# Films with (11-20) faces, calculated surface energy and mean nearest-neighbour distance

Calculated surface energy and mean nearest-neighbour distance of 12 films with (11-20) faces (MACE-MPA-0, MACE).

| crystal | crystal structure | film | surface energy (J/m²) | mean nearest-neighbour distance (Å) |
|---|---|---|---|---|
| VC(11-20) | WC type | 5.6 Å | 3.017 | 1.998 |
| MgCdSeS(11-20) | P3m1 | 10.4 Å | 0.320 | 2.510 |
| CrMoCN(11-20) | P3m1 | 8.4 Å | 2.197 | 1.991 |
| ThLuAl6(11-20) | P-6m2 | 12.6 Å | 1.125 | 2.826 |
| Sc3C2F(11-20) | P-3m1 | 5.0 Å | 2.046 | 2.128 |
| Ga2O3(11-20) | R-3 | 7.6 Å | 0.959 | 1.859 |
| Zr3MoN4(11-20) | P-6m2 | 7.8 Å | 1.795 | 2.158 |
| AlInCO(11-20) | P3m1 | 5.2 Å | 0.628 | 1.945 |
| WMo3N4(11-20) | P-6m2 | 7.1 Å | 2.073 | 2.074 |
| MoP(11-20) | WC type | 11.3 Å | 2.239 | 2.405 |
| HfWN2(11-20) | P-6m2 | 7.4 Å | 1.181 | 2.100 |
| Ga3AlN4(11-20) | P3m1 | 6.3 Å | 1.662 | 1.875 |

No clear link between surface energy and mean nearest-neighbour distance appears in these data. For CrMoCN(11-20) the surface energy is 2.197 J/m² and the mean nearest-neighbour distance 1.991 Å, for MoP(11-20) they are 2.239 J/m² and 2.405 Å. Similar surface energy, clearly different mean nearest-neighbour distance.